**Values of volume per atom, formation energy and density for a set of crystals of space group Cm that contain germanium**

We ran PBEsol calculations in VASP on 10 crystals of space group Cm that contain germanium, and what you see in the table are the resulting volume per atom, formation energy and density. The mean atomic mass is listed for reference. It was not computed. It is fixed by the formula.

```
crystal        volume per atom (Å³)  mean atomic mass (u)  formation energy (eV/atom)  density (g/cm³)
Pt8Si7Ge                      15.05                 114.4                     -0.7066             12.6
Ge2Bi2Te3Se2                  29.38                 122.7                     -0.1549              6.9
CoNiGeS4                      16.31                  45.5                     -0.3962              4.6
Co8Si7Ge                      11.47                  46.3                     -0.5747              6.7
CoNi7SiGe7                    12.90                  62.9                     -0.3979              8.1
W2GeSn3                       18.18                 132.7                      0.2662             12.1
HfIn4Si2GeO14                 12.97                  45.0                     -2.2378              5.8
HfTaSi3Ge                     15.65                  86.1                     -0.4497              9.1
Si5Ge4PbC2                    18.52                  55.2                      0.3385              4.9
Si3GeC4                       10.73                  25.6                     -0.1027              4.0
```

Start with the extremes. Pt8Si7Ge has the highest density in the table, at 12.6 g/cm³. Si3GeC4 has the lowest, at 4.0 g/cm³. Now compare density and mean atomic mass. Crystals with a higher density mostly have a higher mean atomic mass as well. This is a tendency, not a strict rule. Here is a case that breaks the rule. HfTaSi3Ge has a density of 9.1 g/cm³, Ge2Bi2Te3Se2 one of 6.9 g/cm³. So the density is higher for HfTaSi3Ge. Its mean atomic mass is 86.1 u, though, and that is lower than 122.7 u for Ge2Bi2Te3Se2. Ge2Bi2Te3Se2 is less dense than HfTaSi3Ge, even though its atoms are heavier. The reason is that they take up more room: 29.38 Å³ per atom against 15.65 Å³.